### Young's modulus and Poisson's ratio of crystals of space group Amm2 that contain copper: calculated values

The table lists the Young's modulus and Poisson's ratio of 10 crystals of space group Amm2 that contain copper, as calculated with SevenNet-0 in SevenNet.

```
crystal,Young's modulus (GPa),Poisson's ratio
Cu2AgSn,50,0.41
NiCu2Sn,78,0.41
MnCu4HgGe2Te8,32,0.39
CoCu2Mo,122,0.39
LiNi3Cu3Sn,103,0.37
Co9Cu5,133,0.37
CsRbCu2O4,26,0.35
K2CuAuO4,42,0.32
Rb2CuAuO4,32,0.32
Mg3CdCu4O8,100,0.32
```

In this set, the Young's modulus and the Poisson's ratio appear to be unrelated. The highest Young's modulus in the table is found for Co9Cu5 (133 GPa), the lowest for CsRbCu2O4 (26 GPa). These calculations do not establish that all of the crystals can be made. Some of them exist only on paper.